For 16 crystals of four elements, the mean nearest-neighbour distances were calculated with MACE-MPA-0 using MACE. The results are given in the table below. The mean atomic mass was not calculated but followed directly from the formula of each crystal.

| crystal | structure | mean nearest-neighbour distance (Å) | mean atomic mass (u) |
|---|---|---|---|
| ScZnAlO4 | R3m | 1.9450 | 28.76 |
| NbAlCoRh | P4mm | 2.5619 | 70.43 |
| Co3PdSi3Ge | R3 | 2.3483 | 55.01 |
| ZrHfTi2O8 | I-4m2 | 1.8669 | 41.12 |
| In4SbAsP2 | I-42m | 2.6476 | 89.74 |
| ZrHfNiP | Pm | 2.4945 | 89.85 |
| GdV2BiO8 | I-4m2 | 1.8524 | 49.68 |
| Li2TaNbS6 | R3 | 2.3680 | 48.01 |
| TaW2CN2 | Amm2 | 2.1819 | 98.11 |
| La3ScAl2O9 | Cmmm | 2.0484 | 43.98 |
| BaSrIn2As2 | Pm | 2.9474 | 100.74 |
| Ta2NbSi3Ge3 | C2 | 2.6416 | 84.11 |
| Ni3RuSi3Ge | Pm | 2.3466 | 54.25 |
| ZrHfTi2N4 | Cccm | 2.1812 | 52.68 |
| NbV2MoO8 | Pmmm | 1.9963 | 34.89 |
| Na6CuAgO4 | R-3 | 2.1204 | 31.11 |

The mean nearest-neighbour distance was largest for BaSrIn2As2 (2.9474 Å) and smallest for GdV2BiO8 (1.8524 Å). The mean nearest-neighbour distance tended to be larger where the mean atomic mass was higher, with some exceptions. Compared with Na6CuAgO4, GdV2BiO8 had a higher mean atomic mass (49.68 u against 31.11 u) but a smaller mean nearest-neighbour distance (1.8524 Å against 2.1204 Å), contrary to the trend. TaW2CN2 and NbAlCoRh were also an exception: TaW2CN2 had the higher mean atomic mass (98.11 u against 70.43 u), yet its mean nearest-neighbour distance was smaller than that of NbAlCoRh (2.1819 Å against 2.5619 Å).